Computed maximum atomic spin moments across crystals that contain cobalt

We ran PBEsol calculations in SIESTA for 16 crystals that contain cobalt, and the table shows the resulting maximum atomic spin moments. The geometries going into these calculations come from a prior relaxation with PBE. No calculation was needed for the mean atomic mass, because it is set by the formula of each crystal.

| crystal | max. spin moment of an atom (μB) | mean atomic mass (u) |
|---|---|---|
| Na2FeCoO4 (P-3m1) | 4.01 | 28 |
| CrCoO4 (Cmcm) | 2.42 | 29 |
| FeCoB2 (Pmn2_1) | 1.26 | 34 |
| Co3RuSi4 (R3) | 0.00 | 49 |
| Fe3Co4Ni2Si3 (P-3m1) | 2.74 | 50 |
| Mn3Fe9Co4 (Pmmm) | 2.49 | 56 |
| Fe3Co2 (R-3m) | 2.59 | 57 |
| FeCo3 (C2/m) | 2.61 | 58 |
| FeCo9 (P-6m2) | 2.44 | 59 |
| Mn3Co4WP4 (Pm) | 2.98 | 59 |
| GaCo (CsCl type) | 0.00 | 64 |
| CoNi2Cu3Rh2 (Fmm2) | 1.72 | 72 |
| InCo4Ni2Sb (R-3m) | 1.30 | 74 |
| CoRh (C2/m) | 1.69 | 81 |
| Fe2CoNi2Pd2Pt (Pmmm) | 3.10 | 87 |
| HfCo2 (cubic Laves) | 0.68 | 99 |

Similar maximum atomic spin moment does not guarantee similar mean atomic mass: CrCoO4 has 2.42 μB and 29 u, while FeCo9 has 2.44 μB and 59 u. For these crystals, maximum atomic spin moment and mean atomic mass vary largely independently of each other. The 8 crystals that contain iron have a mean maximum atomic spin moment of 2.65 μB. The others average 1.35 μB. Calculations of this kind do not show whether all of these crystals can actually be made, and some of them exist only on paper.